Minimum direct gap, electron affinity and ionisation energy for a set of films with (100) faces

Below are 13 films with (100) faces with their minimum direct gap, electron affinity and ionisation energy. The values come from LDA calculations run in SIESTA 5.4.2. The structures were relaxed with a different method, r2SCAN, before these calculations.

| crystal | crystal structure | film | minimum direct gap (eV) | electron affinity (eV) | ionisation energy (eV) |
|---|---|---|---|---|---|
| Sr4MgZnN4(100) | Cmmm | 10.8 Å | 0.196 | 2.53 | 2.722 |
| CsAg3S2(100) | C2/m | 14.6 Å | 0.501 | 3.70 | 4.199 |
| Ga2InSb3(100) | I-4m2 | 8.8 Å | 0.508 | 4.08 | 4.585 |
| CuAsS(100) | Pnma | 5.6 Å | 0.381 | 4.44 | 4.819 |
| Al2GaInN4(100) | I-4 | 6.8 Å | 0.540 | 4.79 | 5.073 |
| Ga2SeS(100) | Pmn2_1 | 9.3 Å | 1.434 | 4.25 | 5.343 |
| Sr2HfSnO6(100) | I4/m | 5.7 Å | 3.107 | 2.42 | 5.381 |
| Ga5P4N(100) | Imm2 | 7.4 Å | 1.564 | 4.08 | 5.503 |
| Na3BiO4(100) | I-42m | 5.2 Å | 1.681 | 4.09 | 5.770 |
| Cd5Se2S3(100) | I-4m2 | 6.3 Å | 1.599 | 4.32 | 5.917 |
| MgZn4S5(100) | Imm2 | 3.8 Å | 3.342 | 3.16 | 6.501 |
| Ga2O3(100) | C2/m | 11.9 Å | 2.091 | 5.22 | 7.299 |
| SiO2(100) | rutile | 10.5 Å | 4.651 | 4.13 | 8.782 |

At one end of the ionisation energy column stands SiO2(100) with 8.782 eV. At the other end stands Sr4MgZnN4(100) with 2.722 eV. Crystals with a higher ionisation energy tend to have a larger minimum direct gap as well.

Compare Cd5Se2S3(100) with Sr2HfSnO6(100). With 5.917 eV against 5.381 eV, Cd5Se2S3(100) has the higher ionisation energy. Its minimum direct gap, however, is smaller, at 1.599 eV against 3.107 eV. Taken as a group, the 4 crystals that contain oxygen have a mean ionisation energy of 6.808 eV. The remaining crystals have a mean of 4.962 eV.